Calculated densities of states near the Fermi level in crystals of space group P3m1

Calculated densities of states near the Fermi level are given here for 8 crystals of space group P3m1. The method is LDA, and the program is VASP. The crystal structures had been relaxed beforehand with rVV10. Unlike the other columns, the mean atomic mass follows directly from the formula.

```
crystal    DOS within 0.2 eV of the Fermi level (states/eV per atom)  mean atomic mass (u)
SiC                                                             0.17                    20
TiC                                                             0.52                    30
Si3SnPbC3                                                       0.22                    56
SnC                                                             0.23                    65
WSnS4                                                           0.26                    72
TaC                                                             0.70                    96
WSnSe4                                                          0.32                   103
WSnTe4                                                          0.68                   135
```

At 0.70 states/eV per atom, TaC has the highest density of states near the Fermi level in the table. At the other end stands SiC, with 0.17 states/eV per atom. The mean atomic mass and the density of states near the Fermi level tend to rise together in this table. The tendency fails for SnC and TiC. The mean atomic mass is 65 u for SnC and 30 u for TiC. The density of states near the Fermi level is 0.23 states/eV per atom for SnC and 0.52 states/eV per atom for TiC, so that of SnC is lower. The series WSnS4 0.26 states/eV per atom, WSnSe4 0.32 states/eV per atom, WSnTe4 0.68 states/eV per atom differs in one element only, taken from one group. Each step down raises the density of states near the Fermi level.